Here we report calculated density of states near the Fermi level, substitution energy and distance to the site's neighbours for 7 point defects in crystals that contain silicon. All values come from PBE calculations run in the unnamed code.

| crystal | crystal structure | defect | DOS within 0.4 eV of the Fermi level (states/eV per atom) | substitution energy (eV) | mean distance to neighbours (Å) |
|---|---|---|---|---|---|
| Co3NiSi8 | Pmmm | As-doped, cell of 24 atoms | 0.3 | 0.9 | 2.34 |
| SiGe | Iba2 | As-doped, cell of 32 atoms | 0.2 | 0.1 | 2.50 |
| Ni4Si3Ge | Pm | As-doped, cell of 32 atoms | 0.3 | 0.6 | 2.52 |
| NiPtSi2 | Pmc2_1 | Cu-doped, cell of 32 atoms | 0.3 | 1.4 | 2.58 |
| CoNi3Si4 | R3 | Ga-doped, cell of 32 atoms | 0.3 | -0.2 | 2.61 |
| Y2AlSi2 | Immm | As-doped, cell of 35 atoms | 0.4 | -0.7 | 2.67 |
| PtSi | Pnma | Ir-doped, cell of 32 atoms | 0.2 | -0.3 | 2.67 |

Cu-doped NiPtSi2 has the highest substitution energy in the table, at 1.4 eV, and As-doped Y2AlSi2 has the lowest substitution energy, at -0.7 eV. Crystals with a larger distance to the site's neighbours tend to have a lower substitution energy, though not necessarily without exceptions. Cu-doped NiPtSi2 and As-doped SiGe run against this pattern. Cu-doped NiPtSi2 has the larger distance to the site's neighbours (2.58 Å vs. 2.50 Å), and still its substitution energy, 1.4 eV, is higher than the 0.1 eV found for As-doped SiGe. Splitting the table, we find a mean substitution energy of 0.7 eV for the 4 crystals that contain nickel and of -0.3 eV for all others.